# Results for films with (100) faces: minimum direct gap and ionisation energy

The table lists minimum direct gap and ionisation energy for 10 films with (100) faces. We compute all values with PBEsol in Quantum ESPRESSO 7.5.

```
crystal,crystal structure,film,minimum direct gap (eV),ionisation energy (eV)
HfTiO4(100),C2,4.8 Å,3.9,7.994
CaLi2GeO4(100),I-42m,7.7 Å,3.4,7.062
ZrTiO4(100),I-4m2,9.7 Å,2.7,6.426
ScInO3(100),C2/m,11.5 Å,2.2,6.201
Al2AsP(100),Pmn2_1,7.9 Å,1.2,5.576
Al6SbAsP4(100),–,"8 Å, Sb at the surface",1.4,5.501
ZnHgSe2(100),–,"11 Å, Se at the surface",0.8,5.475
Al2Ga3Sb4P(100),Imm2,4.2 Å,0.5,4.852
Cs2S3(100),Cmc2_1,7.6 Å,1.7,4.277
CsLaCdN2(100),Cmc2_1,7.4 Å,0.3,2.560
```

The minimum direct gap and the ionisation energy tend to rise together here: a larger minimum direct gap usually comes with a higher ionisation energy. Not every pair follows the pattern. For Cs2S3(100) and Al2AsP(100), the minimum direct gaps are 1.7 eV and 1.2 eV, so Cs2S3(100) has the larger minimum direct gap, yet the ionisation energies are 4.277 eV and 5.576 eV, and the ionisation energy of Cs2S3(100) is the lower one.